Point defects in crystals that contain selenium: change in volume per atom and distance to the site's neighbours

We calculated the change in volume per atom and distance to the site's neighbours of 10 point defects in crystals that contain selenium with SevenNet-l3i5, using SevenNet 0.13.0. The results are shown in the table below.

```
crystal	crystal structure	defect	change in volume (%)	mean distance to neighbours (Å)
Mg4Se3S	Pm	As-doped, cell of 32 atoms	0.99	2.5157
ZnGeSeC	I2_12_12_1	25% Ga, +3% biaxial strain in the (100) plane	0.91	1.9978
CdSe	zinc blende	Ag-doped, cell of 32 atoms	-0.25	2.6642
Zn2GaCuSe4	I-42m	Hg-doped, cell of 32 atoms	2.61	2.6823
NaCrSe2	R-3m	14.3% Pt	0.75	2.5639
Cu2ZnSnSe4	I-42m	Cd-doped, cell of 32 atoms	2.37	2.6660
CdCu2SiSe4	I-4	25% Mn	2.08	2.5162
BeCu2GeSe4	I-42m	Sb-doped, cell of 32 atoms	1.34	2.5511
Ga2Se3	Cc	Hg-doped, cell of 50 atoms	0.60	2.6982
Ba3In2SeO5	P4/mmm	P-doped, cell of 44 atoms	-0.14	3.9156
```

In this table, the change in volume per atom and the distance to the site's neighbours do not seem to be related in any clear way.